**Density of states near the Fermi level and substitution energy, computed for carbon-doped crystals**

Listed are 21 carbon-doped crystals. For each, density of states near the Fermi level and substitution energy were calculated with r2SCAN, using VASP.

```
crystal   crystal structure                     defect  DOS within 0.4 eV of the Fermi level (states/eV per atom)  substitution energy (eV)
TiMoN2                P-3m1  C-doped, cell of 36 atoms                                                      0.473                     1.896
ZnSnAs2                 R3m  C-doped, cell of 28 atoms                                                      0.158                     2.976
ReB2               P6_3/mmc  C-doped, cell of 24 atoms                                                      0.174                     1.514
WB2                P6_3/mmc  C-doped, cell of 48 atoms                                                      0.269                     3.135
SrN2                 I4/mmm  C-doped, cell of 24 atoms                                                      0.491                    -0.046
V5SiB2               I4/mcm  C-doped, cell of 32 atoms                                                      0.390                     0.356
Hf8N5                 P-4m2  C-doped, cell of 26 atoms                                                      0.412                     1.593
YIn3N4                Pm-3m  C-doped, cell of 32 atoms                                                      0.243                     3.480
ZrHfTiN3               Imm2  C-doped, cell of 30 atoms                                                      0.371                     1.469
HfTi3N4                R-3m  C-doped, cell of 32 atoms                                                      0.376                     1.539
MoN                P6_3/mmc  C-doped, cell of 32 atoms                                                      0.369                     0.441
TiMo7N8                P3m1  C-doped, cell of 32 atoms                                                      0.430                     1.085
TiN               rock salt  C-doped, cell of 32 atoms                                                      0.395                     1.537
Ti2N               P4_2/mnm  C-doped, cell of 24 atoms                                                      0.478                     1.974
Hf2S               P6_3/mmc  C-doped, cell of 24 atoms                                                      0.319                     2.392
Mn2B                 I4/mcm  C-doped, cell of 24 atoms                                                      0.980                     1.672
CaN2                 I4/mmm  C-doped, cell of 24 atoms                                                      0.435                    -0.025
NbO                   Pm-3m  C-doped, cell of 24 atoms                                                      0.288                     4.264
TaN               NiAs type  C-doped, cell of 36 atoms                                                      0.187                     1.122
KCu4S3               P4/mmm  C-doped, cell of 32 atoms                                                      0.449                     4.231
Ni2B                 I4/mcm  C-doped, cell of 24 atoms                                                      0.614                     2.217
```

Substitution energy: maximum 4.264 eV for C-doped NbO, minimum -0.046 eV for C-doped SrN2. In this table, substitution energy does not follow density of states near the Fermi level in any clear way.